# Computed distance to the site's neighbours and density of states near the Fermi level of point defects in crystals that contain arsenic

Tabulated are calculated distance to the site's neighbours and density of states near the Fermi level (WC, SIESTA) for 8 point defects in crystals that contain arsenic.

| crystal | crystal structure | defect | mean distance to neighbours (Å) | DOS within 0.4 eV of the Fermi level (states/eV per atom) |
|---|---|---|---|---|
| GaIn3AsN3 | Pm | 16.7% Cd | 2.2183 | 0.10 |
| Li2AlAuAs2 | R3m | 12.5% Cd | 3.0139 | 0.16 |
| Ba2Pd4BiAs3 | I4mm | 25% Cu | 2.5665 | 0.37 |
| SrPd2As2 | P4/mmm | 25% In | 2.7662 | 0.38 |
| Rh2As | antifluorite | 25% Sb | 2.5854 | 0.44 |
| BaPd2As2 | P4/mmm | 25% Sb | 2.7571 | 0.48 |
| Fe2AsCl | – | 25% Te, sheet | 2.5650 | 0.56 |
| CaFe2As2 | I4/mmm | 25% Ru | 2.3900 | 0.62 |

The distance to the site's neighbours is largest for Li2AlAuAs2 with 12.5% Cd, at 3.0139 Å, and smallest for GaIn3AsN3 with 16.7% Cd, at 2.2183 Å. No clear trend links the density of states near the Fermi level to the distance to the site's neighbours for these crystals.